# Density, maximum zone-centre phonon frequency without LO shift and minimum optical phonon frequency across a set of crystals that contain oxygen

Below are the density, maximum zone-centre phonon frequency without LO shift and minimum optical phonon frequency of 10 crystals that contain oxygen. All values were calculated with MACE-MPA-0 using MACE 0.3.16.

| crystal | density (g/cm³) | max. phonon at Γ, no LO shift (cm⁻¹) | min. optical phonon at Γ (cm⁻¹) |
|---|---|---|---|
| Ca8ZnCuO10 (R-3m) | 3.8 | 518 | -64.68 |
| RuPbSO2 (P4/mmm) | 7.7 | 446 | -200.54 |
| LuGaO3 (cubic perovskite) | 8.9 | 749 | -178.67 |
| La2ZrCoO6 (Fm-3m) | 6.5 | 702 | -250.35 |
| KLiTaNbO6 (C2) | 4.7 | 748 | 45.47 |
| KTcO4 (I4_1/a) | 3.0 | 911 | 78.32 |
| NbSiO4 (Cmmm) | 5.1 | 824 | 148.02 |
| Sc2TiBiO6 (R3) | 5.8 | 563 | 66.08 |
| Al2GeO4 (spinel) | 4.0 | 684 | 126.47 |
| In3IO4 (P4/mmm) | 6.6 | 570 | -84.89 |

As a rough rule here, the higher the minimum optical phonon frequency, the lower the density. A case that breaks the pattern is NbSiO4 next to Ca8ZnCuO10. Its minimum optical phonon frequency is higher, 148.02 cm⁻¹ compared with -64.68 cm⁻¹, and still its density is higher, 5.1 g/cm³ compared with 3.8 g/cm³. The minimum optical phonon frequency is highest for NbSiO4 and lowest for La2ZrCoO6, with values of 148.02 cm⁻¹ and -250.35 cm⁻¹. The phonon frequencies below follow the usual convention, with imaginary frequencies listed as negative numbers. A structure with any of these is not stable in this form.